Here we summarize optB88-vdW calculations in Quantum ESPRESSO of the density, minimum direct gap and volume per atom for 6 crystals of four elements. The mean atomic mass is included for reference and follows from the formula, not from any calculation.

```
crystal	structure	density (g/cm³)	minimum direct gap (eV)	volume per atom (Å³)	mean atomic mass (u)
SrCaPI	Pmm2	2.82	1.11	42.063	71
Na3CaYSe4	P-43m	3.08	2.70	30.811	57
Na3CaYTe4	P-43m	3.42	2.44	38.207	79
ScAl2InN4	I-4	4.41	2.72	12.694	34
SbAsTeSe2	R3m	5.86	0.35	27.317	96
BiSbTeSe2	R3m	6.72	0.42	30.459	123
```

In general, crystals with a larger volume per atom have a lower density, although the relation is only approximate. One exception is BiSbTeSe2, with a volume per atom of 30.459 Å³ and a density of 6.72 g/cm³, compared with ScAl2InN4, with a volume per atom of 12.694 Å³ and a density of 4.41 g/cm³. Its volume per atom is larger, but its density is higher. For BiSbTeSe2 the volume per atom is larger than for ScAl2InN4, but the mean atomic mass is larger too, 123 u against 34 u. The heavier atoms are what make BiSbTeSe2 the denser crystal.